Calculations with PBEsol, run in the unnamed code, supplied the electron mean free path at 300 K, phonon-limited resistivity at 300 K and maximum zone-centre phonon frequency without LO shift of the 13 crystals of space group P4/mmm that contain nitrogen collected in the table below. One column stands apart: the mean atomic mass is read off the formula, not obtained from the calculations.

```
crystal    electron mean free path at 300 K (nm)  mean atomic mass (u)  resistivity from phonons at 300 K (μΩ cm)  max. phonon at Γ, no LO shift (cm⁻¹)
Zr2TiTaN4                                    2.7                  58.4                                         25                                571.79
ZrHfTi2N4                                    3.5                  52.7                                         20                                635.12
ZrTiN2                                       3.4                  41.8                                         20                                582.29
TiTaCN                                       4.5                  63.7                                         18                                631.90
HfNbCN                                       4.5                  74.4                                         17                                599.22
Zr2HfTiN4                                    4.0                  58.1                                         17                                551.88
Ti4CN3                                       4.7                  30.7                                         17                                635.19
HfTaCN                                       5.0                  96.4                                         15                                608.87
Zr2CN                                        9.2                  52.1                                         13                                521.47
ZrHfCN                                       9.6                  73.9                                         12                                548.92
Zr3HfN4                                      6.0                  63.5                                         12                                528.64
ZrHf3N4                                      6.0                  85.3                                         12                                535.43
ZrHfN2                                       6.1                  74.4                                         11                                518.66
```

In most cases, the crystals with the higher maximum zone-centre phonon frequency without LO shift are also the ones with the higher phonon-limited resistivity at 300 K. Ti4CN3 and Zr2TiTaN4 go against the tendency: Ti4CN3 has the higher maximum zone-centre phonon frequency without LO shift of the two (635.19 cm⁻¹ against 571.79 cm⁻¹), while its phonon-limited resistivity at 300 K is lower (17 μΩ cm against 25 μΩ cm). Of all the crystals listed, Ti4CN3 has the highest maximum zone-centre phonon frequency without LO shift, namely 635.19 cm⁻¹, and ZrHfN2 the lowest, namely 518.66 cm⁻¹.